The table below holds calculated values of volume per atom and formation energy for 9 crystals that contain boron. All of them come from SCAN runs in GPAW 26.7.0.

```json
[
  {"crystal": "AlGa2BP4", "structure": "P-42m", "volume per atom (Å³)": 18.029, "formation energy (eV/atom)": -0.3873},
  {"crystal": "ScBN2", "structure": "P3m1", "volume per atom (Å³)": 10.121, "formation energy (eV/atom)": -0.8437},
  {"crystal": "GaBN2", "structure": "P3m1", "volume per atom (Å³)": 8.806, "formation energy (eV/atom)": -0.4930},
  {"crystal": "B2SbAs", "structure": "P-4m2", "volume per atom (Å³)": 15.726, "formation energy (eV/atom)": 0.1977},
  {"crystal": "ZrB2", "structure": "P6/mmm", "volume per atom (Å³)": 10.205, "formation energy (eV/atom)": -1.0528},
  {"crystal": "InBN2", "structure": "P3m1", "volume per atom (Å³)": 10.424, "formation energy (eV/atom)": 0.0564},
  {"crystal": "AlBN2", "structure": "P3m1", "volume per atom (Å³)": 8.203, "formation energy (eV/atom)": -1.1019},
  {"crystal": "Al3BSb2As2", "structure": "Pmm2", "volume per atom (Å³)": 23.227, "formation energy (eV/atom)": -0.0932},
  {"crystal": "BP", "structure": "zinc blende", "volume per atom (Å³)": 11.617, "formation energy (eV/atom)": -0.5004}
]
```

In most pairs of crystals, the one with the larger volume per atom also has the higher formation energy. AlGa2BP4 breaks the pattern relative to InBN2. Its volume per atom is larger (18.029 Å³ against 10.424 Å³), and still its formation energy is lower (-0.3873 eV/atom against 0.0564 eV/atom). A further counterexample comes from ZrB2 and GaBN2. The volume per atom of ZrB2 (10.205 Å³) exceeds that of GaBN2 (8.806 Å³), yet ZrB2 has a formation energy of -1.0528 eV/atom, which is lower than the -0.4930 eV/atom of GaBN2. The series AlBN2 -1.1019 eV/atom, GaBN2 -0.4930 eV/atom, InBN2 0.0564 eV/atom replaces one element by the next heavier member of its group, and the formation energy increases each time. Of all entries, B2SbAs reaches the highest formation energy (0.1977 eV/atom), while AlBN2 stays at the lowest (-1.1019 eV/atom).